## Defect formation energy, outward shift of the neighbours and gap between filled and empty levels of point defects in crystals that contain germanium

For 9 point defects in crystals that contain germanium, the defect formation energy, outward shift of the neighbours and gap between filled and empty levels were calculated with PBEsol, using VASP, and are listed in the table.

| crystal | crystal structure | defect | defect formation energy (eV) | mean outward shift of neighbours (Å) | gap between filled and empty levels (eV) |
|---|---|---|---|---|---|
| SiGe | wurtzite | Si-on-Ge antisite, cell of 36 atoms | 0.02 | -0.03 | 0.343 |
| Ge2SiN4 | Cc | Ge-on-Si antisite, cell of 28 atoms | 2.32 | 0.09 | 2.541 |
| HfGe5N8 | I-4 | N vacancy (next to 3 Ge), cell of 27 atoms | 2.49 | -0.05 | 0.000 |
| GeSiC2 | P-4m2 | C vacancy (next to 4 Si), cell of 31 atoms | 4.16 | -0.03 | 0.000 |
| Co4Si3Ge | R3 | Ge-on-Co antisite (next to 6 Co, 1 Ge and 6 Si), cell of 32 atoms | 4.36 | 0.05 | 0.000 |
| Zr2SiGeS2 | P-4m2 | Zr vacancy, cell of 23 atoms | 4.48 | -0.01 | 0.000 |
| Si3Ge3N8 | P3 | Ge vacancy (site 1 of 2), cell of 27 atoms | 9.55 | 0.08 | 0.000 |
| MgZnGe2O6 | R3 | Ge vacancy (site 1 of 2), cell of 39 atoms | 10.63 | 0.23 | 0.000 |
| Hf2SiGeO8 | I-4 | Hf vacancy (site 2 of 2), cell of 23 atoms | 17.92 | 0.14 | 0.000 |

The largest outward shift of the neighbours in the table belongs to the Ge vacancy in MgZnGe2O6, at 0.23 Å, and the smallest to the N vacancy in HfGe5N8, at -0.05 Å. On the whole, the defect formation energy and the outward shift of the neighbours rise together: a higher defect formation energy mostly goes with a larger outward shift of the neighbours. For the Zr vacancy in Zr2SiGeS2 and the Ge-on-Si antisite in Ge2SiN4, the relation is reversed. The defect formation energy of the Zr vacancy in Zr2SiGeS2 is higher (4.48 eV against 2.32 eV), but its outward shift of the neighbours is smaller (-0.01 Å against 0.09 Å). Defect energies are given for neutral defects, with atoms exchanged with the pure elements.